# Maximum atomic spin moment and maximum gap near the Fermi level of point defects in crystals that contain oxygen

For this exercise we take 9 point defects in crystals that contain oxygen and tabulate their maximum atomic spin moment and maximum gap near the Fermi level, values that were calculated with SOGGA using VASP. Before these calculations, the structures were relaxed with r2SCAN, a different method.

```
crystal    crystal structure                        defect  max. spin moment of an atom (μB)  max. gap near the Fermi level (eV)
ZnO              zinc blende    Mn-doped, cell of 54 atoms                               4.2                                0.41
SrTiO3                I4/mcm     N-doped, cell of 40 atoms                               0.4                                1.39
LiNbO3                   R3c    Ir-doped, cell of 40 atoms                               1.0                                1.40
La2MgMnO6                R-3    Ca-doped, cell of 40 atoms                               2.7                                1.70
GaPbBO4                 Pnma   B vacancy, cell of 27 atoms                               0.7                                2.38
InBiO3                   R3c    Ti-doped, cell of 40 atoms                               0.7                                2.45
CaTiGeO5                C2/c    Ga-doped, cell of 32 atoms                               0.2                                2.68
La3NbO7                 Cmcm  Nb vacancy, cell of 43 atoms                               0.6                                2.79
NbGaO4                  C2/m    Sn-doped, cell of 36 atoms                               0.3                                3.41
```

The maximum atomic spin moment ranges from 0.2 μB for Ga-doped CaTiGeO5 up to 4.2 μB for Mn-doped ZnO. As a rule, though not without exceptions, a larger maximum atomic spin moment goes together with a smaller maximum gap near the Fermi level in this table. The B vacancy in GaPbBO4 and N-doped SrTiO3 go against this tendency. The B vacancy in GaPbBO4 has the larger maximum atomic spin moment (0.7 μB against 0.4 μB), yet its maximum gap near the Fermi level is larger: 2.38 eV against 1.39 eV.